**Table of distance to the site's neighbours and maximum gap near the Fermi level for point defects in crystals that contain oxygen**

The table holds the distance to the site's neighbours and maximum gap near the Fermi level of 14 point defects in crystals that contain oxygen. All values are my own calculations with PBEsol, run in SIESTA.

| crystal | crystal structure | defect | mean distance to neighbours (Å) | max. gap near the Fermi level (eV) |
|---|---|---|---|---|
| BaZrO3 | I4/mcm | 8.33% Cl | 2.433 | 2.778 |
| Ba3Zr2O7 | I4/mmm | 7.14% Cl | 2.512 | 3.165 |
| SnO2 | P4_2/mnm | Y-doped, cell of 24 atoms | 2.209 | 0.811 |
| LuVO4 | I4_1/a | 12.5% Se | 2.289 | 1.067 |
| LaTaO4 | Cmc2_1 | Sn-doped, cell of 24 atoms | 2.077 | 3.057 |
| Ba2LaNbO6 | C2/m | F-doped, cell of 30 atoms | 2.256 | 3.222 |
| W3MoO12 | Pmm2 | Nb-doped, cell of 32 atoms | 1.930 | 0.468 |
| CaWO4 | I4_1/a | Ti-doped, cell of 24 atoms | 1.849 | 3.238 |
| LaYNb2O8 | C2 | 6.25% H | 1.902 | 2.999 |
| Ba2H3NO6 | P-62m | Sr-doped, cell of 24 atoms | 2.778 | 2.325 |
| BiSbO4 | Cmmm | N-doped, cell of 24 atoms | 2.025 | 0.317 |
| HfSi3O8 | P2/m | 12.5% N | 1.991 | 0.839 |
| K2Ge2Pb2O7 | P-3 | Cs-doped, cell of 39 atoms | 3.033 | 2.826 |
| Ta2O5 | Pmmn | 6.25% Sb | 2.008 | 2.038 |

Knowing the distance to the site's neighbours of a crystal in this table tells me little about its maximum gap near the Fermi level. In this set the distance to the site's neighbours is smallest for Ti-doped CaWO4 (1.849 Å) and largest for Cs-doped K2Ge2Pb2O7 (3.033 Å).